**Table of formation energy, mean nearest-neighbour distance and density for crystals that contain tantalum**

Calculations with PBE in VASP give the formation energy, mean nearest-neighbour distance and density for each of the 8 crystals that contain tantalum in the table.

\begin{tabular}{lrrr}
\hline
crystal & formation energy (eV/atom) & mean nearest-neighbour distance (Å) & density (g/cm³) \\
\hline
Ba2TaBiO6 (I4/m) & -2.54 & 2.2079 & 7.8 \\
NaLiTa2O4 (P-3m1) & -2.30 & 2.1736 & 9.1 \\
Ta3SnO6 (P6\_3/mcm) & -2.18 & 2.1598 & 8.7 \\
Na4TaO4 (I4/m) & -1.84 & 2.1029 & 4.0 \\
TiTaMo6 (P4/mmm) & -0.12 & 2.7485 & 10.4 \\
TaSi3C4 (P-43m) & 0.08 & 1.9431 & 5.6 \\
TaAl (CsCl type) & 0.08 & 2.7925 & 10.3 \\
TaGe2Pb2C (P3m1) & 0.71 & 2.5171 & 9.1 \\
\hline
\end{tabular}

The mean nearest-neighbour distance ranges from 1.9431 Å for TaSi3C4 to 2.7925 Å for TaAl. On the whole, the density and the mean nearest-neighbour distance rise together: where the density is higher, the mean nearest-neighbour distance is mostly larger too. The trend does not hold for NaLiTa2O4 and Ba2TaBiO6. Although NaLiTa2O4 has the higher density, 9.1 g/cm³ compared with 7.8 g/cm³, its mean nearest-neighbour distance of 2.1736 Å is smaller than that of Ba2TaBiO6, 2.2079 Å.